The table below lists the effective electron mass, band gap and effective hole mass of 8 crystals of four elements, as calculated with r2SCAN in GPAW. Before these calculations, the crystal structures had been relaxed with a different method, LDA. The mean atomic mass is taken from the chemical formula and does not depend on the calculations.

```
crystal            electron mass (mₑ)  band gap (eV)  hole mass (mₑ)  mean atomic mass (u)
Mg2TiGeO6 (R3)                    1.6            3.9           1.604                  26.5
CsKH2F4 (I422)                    0.5            7.4           2.316                  31.3
AlGa2InS6 (R3)                    0.1            1.8           0.628                  47.4
AlCdS2Cl (P2/m)                   0.3            2.0           0.802                  47.8
Ba2ZrTiO6 (Fm-3m)                 0.6            2.9           1.167                  51.0
Ga5InAs3P3 (P3m1)                 0.2            0.7           0.276                  65.1
Al3In3As5P (P3m1)                 0.1            1.2           0.215                  69.2
RbKIBr (R3m)                      0.4            4.7           1.243                  82.8
```

Across the table, crystals with a larger effective electron mass mostly have a larger effective hole mass as well, although the link is not strict. A counterexample appears with Mg2TiGeO6 and CsKH2F4: with 1.6 mₑ against 0.5 mₑ, Mg2TiGeO6 has the larger effective electron mass, and still its effective hole mass is smaller, at 1.604 mₑ compared with 2.316 mₑ. If the crystals that contain indium are taken separately, their 3 values of effective electron mass average 0.1 mₑ, whereas the others average 0.7 mₑ.